The table lists the mean nearest-neighbour distance, maximum zone-centre phonon frequency without LO shift and minimum optical phonon frequency of 9 crystals that contain gallium, calculated with r2SCAN+D4 in the unnamed code.

```
crystal	structure	mean nearest-neighbour distance (Å)	max. phonon at Γ, no LO shift (cm⁻¹)	min. optical phonon at Γ (cm⁻¹)
GaTe	P6_3/mmc	2.55	287.7	15.69
GaInSe2	P6_3mc	2.56	269.9	16.33
GaSe	P6_3/mmc	2.44	310.2	17.39
GaS	P6_3/mmc	2.33	366.3	22.05
Ga2Te5	I4/m	2.70	235.6	66.67
Ga2SiS	I-42d	2.38	416.9	84.92
GaInN2	P-4m2	2.01	636.9	151.21
AlGaO3	R-3	1.87	738.4	185.91
GaAlN2	P3m1	1.90	727.6	191.50
```

Ga2Te5 has the largest mean nearest-neighbour distance, 2.70 Å, while AlGaO3 has the smallest, 1.87 Å. Where the mean nearest-neighbour distance is larger, the maximum zone-centre phonon frequency without LO shift is mostly lower.

The tendency does not hold for Ga2SiS and GaS. Although the mean nearest-neighbour distance of Ga2SiS, 2.38 Å, is larger than that of GaS, 2.33 Å, its maximum zone-centre phonon frequency without LO shift of 416.9 cm⁻¹ is higher than the 366.3 cm⁻¹ of GaS. In GaS 2.33 Å, GaSe 2.44 Å, GaTe 2.55 Å, only one element changes, down its group, and the mean nearest-neighbour distance grows with every step.